## Crystals of space group Fm-3m: volume per atom and density

This table covers 20 crystals of space group Fm-3m. Its columns give the volume per atom and density, computed with r2SCAN using VASP. One column is different. The mean atomic mass comes from the formula, not from the calculations. Whether all of these crystals can be made is a separate question. Calculations like these do not answer it. Some of the crystals exist only on paper.

\begin{tabular}{lrrr}
\hline
crystal & volume per atom (Å³) & mean atomic mass (u) & density (g/cm³) \\
\hline
Sr3Ca & 51.0 & 76 & 2.47 \\
Cs2KVTe6 & 41.7 & 112 & 4.47 \\
Cs2KYBr6 & 40.7 & 87 & 3.56 \\
Ca3Y & 39.2 & 52 & 2.21 \\
Cs2AgBiBr6 & 36.5 & 106 & 4.83 \\
Cs2AgSbBr6 & 35.5 & 97 & 4.57 \\
SnTe3 & 29.0 & 125 & 7.17 \\
Sn3Se & 25.4 & 109 & 7.10 \\
MnSn3 & 24.7 & 103 & 6.91 \\
SnF3 & 20.6 & 44 & 3.54 \\
ZrSF6 & 18.3 & 30 & 2.69 \\
InP3 & 16.9 & 52 & 5.10 \\
Ta3Si & 16.6 & 143 & 14.25 \\
KSr2H6 & 14.9 & 24 & 2.73 \\
Ba2HfReO6 & 13.8 & 74 & 8.82 \\
Ba2NaReH6 & 13.7 & 49 & 5.93 \\
AlCu3 & 11.4 & 54 & 7.91 \\
BiN3 & 11.2 & 63 & 9.29 \\
Ni3Si & 10.5 & 51 & 8.09 \\
LuH3 & 7.8 & 44 & 9.50 \\
\hline
\end{tabular}

The volume per atom and the density tend to go opposite ways. A larger volume per atom usually comes with a lower density. There can be exceptions. Compare SnTe3 with KSr2H6. The volume per atom is 29.0 Å³ for SnTe3 and 14.9 Å³ for KSr2H6. The density is 7.17 g/cm³ for SnTe3 and 2.73 g/cm³ for KSr2H6. So here the trend breaks, since the density of SnTe3 is higher. Compare SnTe3 with KSr2H6. The atoms of SnTe3 have more room each. But they weigh more on average: 125 u versus 24 u. Since density is mass per atom over volume per atom, that mass wins out. So SnTe3 ends up denser.